### Results for manganese-doped crystals: substitution energy, change in volume per atom and distance to the site's neighbours

Here are 13 manganese-doped crystals with their substitution energy, change in volume per atom and distance to the site's neighbours, calculated with PET-OMat-S using UPET.

<table>
<tr><th>crystal</th><th>crystal structure</th><th>defect</th><th>substitution energy (eV)</th><th>change in volume (%)</th><th>mean distance to neighbours (Å)</th></tr>
<tr><td>ThNi</td><td>Pnma</td><td>Mn-doped, cell of 32 atoms</td><td>1.2</td><td>-0.01</td><td>2.90</td></tr>
<tr><td>CuAu</td><td>P4/mmm</td><td>Mn-doped, cell of 32 atoms</td><td>0.0</td><td>0.65</td><td>2.79</td></tr>
<tr><td>Nb</td><td>bcc</td><td>Mn-doped, cell of 54 atoms</td><td>0.2</td><td>-0.73</td><td>2.79</td></tr>
<tr><td>Al2Cu</td><td>P-3m1</td><td>Mn-doped, cell of 27 atoms</td><td>0.2</td><td>-0.23</td><td>2.72</td></tr>
<tr><td>TiSi2</td><td>Fddd</td><td>Mn-doped, cell of 36 atoms</td><td>1.0</td><td>-1.47</td><td>2.63</td></tr>
<tr><td>WSi2</td><td>I4/mmm</td><td>Mn-doped, cell of 27 atoms</td><td>1.4</td><td>0.46</td><td>2.63</td></tr>
<tr><td>Fe5Co3</td><td>Im-3m</td><td>Mn-doped, cell of 32 atoms</td><td>0.6</td><td>-0.47</td><td>2.45</td></tr>
<tr><td>SiGe3</td><td>P3m1</td><td>Mn-doped, cell of 32 atoms</td><td>1.7</td><td>0.54</td><td>2.45</td></tr>
<tr><td>Si5C3</td><td>P-43m</td><td>Mn-doped, cell of 32 atoms</td><td>2.5</td><td>-0.42</td><td>2.19</td></tr>
<tr><td>Sc4InN5</td><td>I4/m</td><td>Mn-doped, cell of 30 atoms</td><td>4.0</td><td>-1.84</td><td>2.17</td></tr>
<tr><td>ZrWC</td><td>P3m1</td><td>Mn-doped, cell of 27 atoms</td><td>1.6</td><td>-2.29</td><td>2.11</td></tr>
<tr><td>Ti2AlC</td><td>P6_3/mmc</td><td>Mn-doped, cell of 32 atoms</td><td>1.3</td><td>-1.56</td><td>2.01</td></tr>
<tr><td>GaN</td><td>zinc blende</td><td>Mn-doped, cell of 32 atoms</td><td>1.6</td><td>0.28</td><td>1.98</td></tr>
</table>

Where the substitution energy is higher, the distance to the site's neighbours tends to be smaller. Mn-doped SiGe3 doesn't follow this. Its substitution energy is higher than that of Mn-doped Ti2AlC (1.7 eV against 1.3 eV), yet its distance to the site's neighbours, 2.45 Å, is larger than the 2.01 Å of Mn-doped Ti2AlC. Of all the crystals here, Mn-doped Sc4InN5 has the highest substitution energy (4.0 eV) and Mn-doped CuAu the lowest (0.0 eV). These are neutral defects. The energies assume the atoms are exchanged with the pure elements.